The densities of 9 crystals that contain tin have been calculated with PBE, using the unnamed plane-wave code. The results are collected in the following table. Unlike the other columns, the mean atomic mass follows directly from the formula.

<table>
<tr><th>crystal</th><th>structure</th><th>mean atomic mass (u)</th><th>density (g/cm³)</th></tr>
<tr><td>BeSn2S3</td><td>C2/m</td><td>57</td><td>3.92</td></tr>
<tr><td>ZnSnP2</td><td>chalcopyrite</td><td>62</td><td>4.40</td></tr>
<tr><td>Ca2Sn2N</td><td>I4/mmm</td><td>66</td><td>4.93</td></tr>
<tr><td>AlSn</td><td>P6/mmm</td><td>73</td><td>3.27</td></tr>
<tr><td>Sn3C2</td><td>P6/mmm</td><td>76</td><td>6.07</td></tr>
<tr><td>Sn2As2Se</td><td>I4/mmm</td><td>93</td><td>6.12</td></tr>
<tr><td>SiSn4</td><td>I4/m</td><td>101</td><td>6.37</td></tr>
<tr><td>Sn5As3</td><td>Pm-3m</td><td>102</td><td>6.53</td></tr>
<tr><td>SnPb3S4</td><td>I4/mmm</td><td>109</td><td>6.77</td></tr>
</table>

- Crystals with a higher density tend to have a higher mean atomic mass as well.
- An exception is found in ZnSnP2 and AlSn: the density of ZnSnP2 is higher (4.40 g/cm³ against 3.27 g/cm³), yet its mean atomic mass is lower (62 u against 73 u).
- That AlSn is less dense than ZnSnP2 despite its heavier atoms follows from the space they occupy. The volume per atom is 36.9 Å³ in AlSn and 23.2 Å³ in ZnSnP2, and since density is mean atomic mass over volume per atom, the larger volume of AlSn decides the comparison.